**Lattice parameter c and bulk modulus of crystals of space group C222 that contain silicon**

I calculated the lattice parameter c and bulk modulus of 14 crystals of space group C222 that contain silicon with MACE-MPA-0 in MACE, and the table below lists the results.

```
crystal,c (Å),bulk modulus (GPa)
Ta2MoSi6,6.593,264.25
Ti2NbVSi8,4.740,163.15
ZrV2Si6,6.476,169.67
W2MoSi6,6.540,303.02
NbCr2Si6,6.395,208.70
HfSiGe2O8,5.315,169.71
Hf2WMoSi8,4.842,186.03
Ta2NbSi6,6.632,246.50
HfTa2Si6,6.679,215.90
Sr3LaSi8,6.231,63.45
SrLa3Si8,6.100,72.91
ZrTa2Si6,6.691,208.94
NbV2Si6,6.431,206.35
Nb2CrSi6,6.531,207.46
```

Of all entries, W2MoSi6 comes out with the highest bulk modulus (303.02 GPa), while Sr3LaSi8 has the lowest (63.45 GPa). Where the bulk modulus is higher, the lattice parameter c tends to be larger too, with some exceptions. An exception I find is W2MoSi6, whose bulk modulus (303.02 GPa) is higher than that of ZrTa2Si6 (208.94 GPa) while its lattice parameter c (6.540 Å) is smaller than that of ZrTa2Si6 (6.691 Å).